**Maximum gap near the Fermi level and substitution energy of point defects in crystals that contain chlorine**

The table lists maximum gap near the Fermi level and substitution energy for 12 point defects in crystals that contain chlorine. All values were calculated with PBE+D3(BJ) in GPAW.

| crystal | crystal structure | defect | max. gap near the Fermi level (eV) | substitution energy (eV) |
|---|---|---|---|---|
| MgCl2 | CdI2 type | Ag-doped, cell of 27 atoms | 4.3 | 5.07 |
| MgZnCl4 | C2/m | In-doped, +1.6% biaxial strain in the (100) plane, cell of 36 atoms | 2.7 | 3.57 |
| ZnCl2 | P4_2/nmc | Sb-doped, cell of 24 atoms | 1.9 | 2.76 |
| HfCl4 | P2/c | S-doped, cell of 30 atoms | 2.7 | 2.56 |
| ZrPCl | P3m1 | S-doped, +2.4% biaxial strain in the (0001) plane, cell of 27 atoms | 1.5 | 1.30 |
| Al2Se2BrCl | Pmm2 | S-doped, −1.2% biaxial strain in the (001) plane, cell of 24 atoms | 1.1 | 1.28 |
| ZrNCl | R-3m | O-doped, cell of 24 atoms | 2.1 | 1.10 |
| CdCl2 | R-3m | Al-doped, cell of 36 atoms | 3.3 | 0.55 |
| Al2Cu2Bi2S3Cl8 | P6_3/m | Sb-doped, cell of 34 atoms | 1.2 | 0.39 |
| Cu2BrCl | P4_2cm | Ag-doped, cell of 32 atoms | 1.9 | -0.08 |
| TiAsCl | P3m1 | Sc-doped, −1% biaxial strain in the (0001) plane, cell of 27 atoms | 0.2 | -0.65 |
| WMoP2Cl2 | P3m1 | O-doped, cell of 24 atoms | 0.3 | -1.31 |

A higher substitution energy mostly goes with a larger maximum gap near the Fermi level in this table. Compare Sb-doped ZnCl2 with Al-doped CdCl2. Sb-doped ZnCl2 has the higher substitution energy (2.76 eV against 0.55 eV), but its maximum gap near the Fermi level is smaller (1.9 eV against 3.3 eV).

The defects are neutral. Their energies are for atoms exchanged with the pure elements.